# Crystals of space group P3m1: calculated band gaps

Using LDA as implemented in Elk, we computed the band gaps of 17 crystals of space group P3m1. The table below summarizes these values. Before these calculations, the structures had been relaxed with PBEsol. The mean atomic mass in the table is not a calculated result, but follows directly from the chemical formula. Calculations with LDA generally underestimate band gaps compared with measured ones.

```
crystal	band gap (eV)	mean atomic mass (u)
GeSnPb2	0.000	151.44
Ta2GeSn	0.000	138.31
Hg2SeS	0.000	128.05
Ge2SnTe3	0.380	107.80
ZnCd2Te2Se	0.000	104.06
ZnCdSe2	0.501	83.93
TiWN	0.000	81.90
MgCd2Se3	0.804	81.01
InNiCu	0.000	79.02
GeSn4C3	0.000	72.94
Ga2AsP	0.745	61.34
Cu2BrCl	0.439	60.61
CdZnS2	1.190	60.48
MgCd2S3	1.365	57.55
CaGaGeH	0.247	45.86
Si3SnC4	1.030	31.38
GaAlN2	2.881	31.18
```

The 3 crystals that contain gallium have a mean band gap of 1.291 eV, while the others average 0.408 eV. The band gap and the mean atomic mass largely run against each other, so a larger band gap mostly comes with a lower mean atomic mass. Compare Ge2SnTe3 with InNiCu. The band gap is larger for Ge2SnTe3 (0.380 eV against 0.000 eV), but the mean atomic mass of Ge2SnTe3 is higher (107.80 u against 79.02 u).